The table lists minimum direct gap and electron affinity for 11 films that contain tin, calculated at the PBEsol level with Quantum ESPRESSO. Structures were relaxed beforehand with PBE.

| crystal | crystal structure | film | minimum direct gap (eV) | electron affinity (eV) |
|---|---|---|---|---|
| SrSnSe2(11-20) | R-3m | 8.8 Å | 1.5 | 2.613 |
| Ge3Sn(100) | Pmn2_1 | 8.4 Å, H-capped | 1.1 | 3.565 |
| Si3Sn(11-20) | R3m | 8.1 Å, H-capped | 1.1 | 3.581 |
| SnPbTeSe(11-20) | R3m | 4.5 Å | 1.2 | 3.649 |
| SnPbSe2(100) | P4/nmm | 8.7 Å | 0.8 | 3.722 |
| SnSe(001) | rock salt | 9.0 Å | 0.3 | 3.974 |
| Zr2SnO6(010) | – | 8 Å, Sn at the surface | 1.8 | 4.236 |
| SiSnSeO3(100) | – | 9 Å, Se at the surface | 0.5 | 4.748 |
| SnSiO4(100) | – | 9 Å, O at the surface | 1.8 | 5.601 |
| ZnSnO3(10-11) | R-3 | 8.8 Å | 1.2 | 5.702 |
| SnO2(100) | rutile | 14.5 Å | 1.1 | 6.840 |

Across the table, the electron affinity gives little indication of the minimum direct gap. Averaged over the 5 crystals that contain selenium, the minimum direct gap is 0.9 eV. The remaining crystals average 1.4 eV.